These 10 point defects in crystals that contain sulfur are listed with their defect formation energy and maximum gap near the Fermi level, which we calculated with PBE in Quantum ESPRESSO 7.5.

| crystal | crystal structure | defect | defect formation energy (eV) | max. gap near the Fermi level (eV) |
|---|---|---|---|---|
| ScAlCS | Pmm2 | Sc vacancy, cell of 31 atoms | 5.734 | 0.3 |
| Cd4Te2SeS | P3m1 | Te vacancy (site 1 of 2), cell of 31 atoms | 2.295 | 0.5 |
| Pb2SeS | R-3m | Se-on-Pb antisite, cell of 28 atoms | 2.255 | 0.5 |
| TlBiS2 | R-3m | Bi vacancy, +1.5% biaxial strain in the (0001) plane, cell of 27 atoms | 3.360 | 0.9 |
| Mg3HgSe2S2 | Pmm2 | Se-on-Hg antisite, cell of 32 atoms | 1.755 | 1.2 |
| KCrS2 | R-3m | S interstitial, cell of 29 atoms | 1.694 | 1.2 |
| AlGaS3 | C2/m | Ga-on-Al antisite, cell of 30 atoms | 1.329 | 1.4 |
| Zn5SeS4 | I-4 | Se-on-S antisite, cell of 30 atoms | 0.273 | 1.8 |
| ZnS | R3m | S vacancy (site 4 of 5), cell of 29 atoms | 1.961 | 2.0 |
| MgCdS2 | P3m1 | Mg-on-Cd antisite, cell of 36 atoms | -1.579 | 2.0 |

Defect formation energy and maximum gap near the Fermi level roughly move against each other: where the defect formation energy is higher, the maximum gap near the Fermi level is mostly smaller. Take the S vacancy in ZnS and the Ga-on-Al antisite in AlGaS3: the defect formation energy is higher for the S vacancy in ZnS (1.961 eV against 1.329 eV), but the maximum gap near the Fermi level is larger (2.0 eV against 1.4 eV).

All defects here are neutral. Their energies are for atoms exchanged with the pure elements.